Table of lattice parameter b, density and mean nearest-neighbour distance for crystals of space group Amm2 that contain oxygen

The table lists the lattice parameter b, density and mean nearest-neighbour distance of 6 crystals of space group Amm2 that contain oxygen, all calculated with SG4 in VASP.

```
crystal    b (Å)  density (g/cm³)  mean nearest-neighbour distance (Å)
MgZnCd2O4  6.733             5.64                                 2.03
BaTiO3     5.655             6.11                                 2.07
YBi3Se2O4  5.440             8.75                                 2.45
Y3BiSe2O4  5.385             6.70                                 2.42
AlIn3O4    5.359             5.40                                 2.01
Al3InO4    5.066             3.85                                 1.93
```

No crystal in the table had a density above that of YBi3Se2O4, which was 8.75 g/cm³, or below that of Al3InO4, which was 3.85 g/cm³. The densities and the mean nearest-neighbour distances put the crystals in the same order, with no exception.